**Calculated band gaps for crystals of space group P3m1**

For 21 crystals of space group P3m1 the calculated band gaps are given below. The calculations used HSE06 and were run in PySCF 2.15.1. These calculations start from structures relaxed earlier with PBEsol. The mean atomic mass needs no calculation, since it follows from the formula of each crystal.

| crystal | band gap (eV) | mean atomic mass (u) |
|---|---|---|
| Ga3AsP2 | 1.97 | 58 |
| SiSn | 1.04 | 73 |
| GeSiC2 | 2.71 | 31 |
| Al3AsPN | 0.00 | 33 |
| Al3As2P | 2.15 | 44 |
| AlGaSbAs | 0.84 | 73 |
| ScGaAs2 | 1.39 | 66 |
| CdHgSeS | 0.49 | 106 |
| AlBN2 | 5.52 | 16 |
| GaInSb2 | 0.00 | 107 |
| ScGaInN3 | 2.69 | 45 |
| Al3SbAs2 | 1.34 | 59 |
| ScAlGaN3 | 2.54 | 31 |
| In4SbAs2P | 0.00 | 95 |
| Zn4TeS3 | 0.99 | 61 |
| Al3P2N | 0.87 | 26 |
| ScAl2N3 | 4.16 | 23 |
| GaBN2 | 4.75 | 27 |
| InBN2 | 1.93 | 38 |
| Al2SbP | 0.84 | 52 |
| AlIn2P3 | 1.98 | 58 |

In most pairs of crystals, the one with the higher mean atomic mass has the smaller band gap. Compare ScGaAs2 and Al3AsPN: mean atomic mass 66 u and 33 u, band gap 1.39 eV and 0.00 eV. Here the crystal with the higher mean atomic mass has the larger band gap, against the trend. Down the group the band gap decreases step by step: AlBN2 5.52 eV, GaBN2 4.75 eV, InBN2 1.93 eV.